We calculated density of states near the Fermi level and distance to the site's neighbours for 11 point defects in crystals that contain titanium. The method was r2SCAN. The program was the unnamed code. The results are listed below.

| crystal | crystal structure | defect | DOS within 0.4 eV of the Fermi level (states/eV per atom) | mean distance to neighbours (Å) |
|---|---|---|---|---|
| HfTiSi4 | C2/m | 12.5% Al | 0.23 | 2.6948 |
| Ti5Al2C3 | R-3m | Sn-doped, cell of 40 atoms | 0.31 | 2.9960 |
| TiIrO4 | Cmmm | N-doped, cell of 24 atoms | 0.34 | 1.9592 |
| TiNbGe4 | F222 | 25% Ta | 0.35 | 2.8131 |
| Hf2Ti5N7 | C2/m | 7.14% C | 0.37 | 2.1343 |
| TiNb4N5 | I4/mmm | W-doped, cell of 50 atoms | 0.41 | 2.2022 |
| TiNb3N4 | Imm2 | 12.5% C | 0.45 | 2.2012 |
| Ti2BrN | P-6m2 | O-doped, −1% biaxial strain in the (0001) plane, cell of 36 atoms | 0.52 | 2.2124 |
| Ti2SbP | P6_3/mmc | 12.5% Cd | 0.54 | 2.9158 |
| TiPt8 | I4/mmm | 6.25% Au | 0.77 | 2.8201 |
| Ti | hcp | Ru-doped, cell of 36 atoms | 1.20 | 2.8621 |

The density of states near the Fermi level ranges from 0.23 states/eV per atom for HfTiSi4 with 12.5% Al to 1.20 states/eV per atom for Ru-doped Ti. In this table, density of states near the Fermi level and distance to the site's neighbours show no clear relation.